Mean nearest-neighbour distance and surface energy of films with (100) faces

The table covers 8 films with (100) faces. Each row gives the mean nearest-neighbour distance and surface energy as calculated with PBE in VASP.

```
crystal,crystal structure,film,mean nearest-neighbour distance (Å),surface energy (J/m²)
CaCo2As2(100),I4/mmm,8.0 Å,2.403,1.04
LuInO3(100),C2/m,5.8 Å,2.148,0.85
CoNiCuMo(100),I-4m2,3.6 Å,2.368,2.03
HfSnO4(100),Cmmm,6.8 Å,2.016,0.75
TiNi(100),Cmcm,11.2 Å,2.496,2.06
HfNiSi2(100),Pmn2_1,5.8 Å,2.452,1.40
Ba4BiSb(100),I4mm,5.3 Å,3.500,0.28
In3SbAsP(100),Imm2,11.1 Å,2.657,0.42
```

There is no clear trend between the mean nearest-neighbour distance and the surface energy here. HfSnO4(100) sits at the low end with a mean nearest-neighbour distance of 2.016 Å, and Ba4BiSb(100) at the high end with 3.500 Å. Compare CaCo2As2(100) and CoNiCuMo(100): almost equal in mean nearest-neighbour distance (2.403 Å vs. 2.368 Å), yet the surface energy differs clearly (1.04 J/m² vs. 2.03 J/m²).